**Calculated elastic constant C12, transverse speed of sound, density and Young's modulus of crystals that contain gallium**

Values of elastic constant C12, transverse speed of sound, density and Young's modulus for 8 crystals that contain gallium are given below. They were calculated with MACE at the MACE-MPA-0 level.

| crystal | structure | C12 (GPa) | transverse speed of sound (km/s) | density (g/cm³) | Young's modulus (GPa) |
|---|---|---|---|---|---|
| AlGa2As3 | I-4m2 | 29.77 | 2.718 | 4.60 | 87.8 |
| GaB3Sb4 | P-43m | 69.55 | 2.536 | 5.88 | 99.3 |
| Ga2AsP | R-3m | 52.93 | 2.684 | 5.72 | 106.0 |
| ScGa3 | Cu3Au type | 59.24 | 2.681 | 6.01 | 110.7 |
| ZrZn2Ga | P4/mmm | 90.74 | 3.175 | 7.19 | 180.3 |
| Ta2Ga | P6_3/mmc | 204.62 | 2.227 | 14.07 | 187.7 |
| Ba2TaGaO6 | P4/mmm | 92.59 | 3.384 | 7.46 | 213.2 |
| Ga2O3 | R-3c | 161.06 | 3.661 | 6.25 | 219.9 |

Ta2Ga has the highest density in the table, at 14.07 g/cm³. AlGa2As3 has the lowest, at 4.60 g/cm³. Crystals with a higher density mostly have a higher elastic constant C12 as well. The tendency does not hold for ScGa3 and GaB3Sb4. Here ScGa3 has the higher density, 6.01 g/cm³ against 5.88 g/cm³, but a lower elastic constant C12, 59.24 GPa against 69.55 GPa.